### Outward shift of the neighbours, maximum shift of a host atom, gap between filled and empty levels and defect formation energy for a set of point defects in crystals that contain zinc

The following table presents calculated values of the outward shift of the neighbours, maximum shift of a host atom, gap between filled and empty levels and defect formation energy for 7 point defects in crystals that contain zinc. The calculations were performed in the unnamed code with PBE.

```
crystal    crystal structure                                      defect  mean outward shift of neighbours (Å)  max. shift of a host atom (Å)  gap between filled and empty levels (eV)  defect formation energy (eV)
MgZn4CdO6                 Cm  Zn vacancy (site 1 of 4), cell of 35 atoms                                   0.3                            0.4                                       0.0                          5.21
MgZnO2                 P-4m2                Mg vacancy, cell of 63 atoms                                   0.2                            0.2                                       0.0                          8.12
ZnAlInO4                 R3m         In-on-Al antisite, cell of 49 atoms                                   0.2                            0.2                                       1.6                          3.77
MgZn3O4                 P3m1         Zn-on-Mg antisite, cell of 32 atoms                                   0.0                            0.0                                       1.1                          2.38
CeZnAgAs2               P3m1                Ce vacancy, cell of 29 atoms                                   0.0                            0.1                                       0.0                          2.89
ZnRh2O4               spinel                 O vacancy, cell of 55 atoms                                  −0.2                            0.3                                       0.7                          2.71
ZnO                 wurtzite                 O vacancy, cell of 35 atoms                                  −0.2                            0.2                                       1.6                          0.87
```

As a general tendency, rather than a rule, the crystals with a larger outward shift of the neighbours are also those with a higher defect formation energy. The tendency does not hold for the Zn vacancy in MgZn4CdO6 and the Mg vacancy in MgZnO2. The outward shift of the neighbours is 0.3 Å for the Zn vacancy in MgZn4CdO6 and 0.2 Å for the Mg vacancy in MgZnO2, but the defect formation energy of the Zn vacancy in MgZn4CdO6, 5.21 eV, is lower than the 8.12 eV of the Mg vacancy in MgZnO2. Of the crystals in the table, the Mg vacancy in MgZnO2 has the highest defect formation energy (8.12 eV) and the O vacancy in ZnO the lowest (0.87 eV). Separating the 3 crystals that contain magnesium from the remainder gives mean values of the defect formation energy of 5.24 eV and 2.56 eV, respectively. Each defect is taken to be neutral, and its energy is calculated for the exchange of atoms with the pure elements.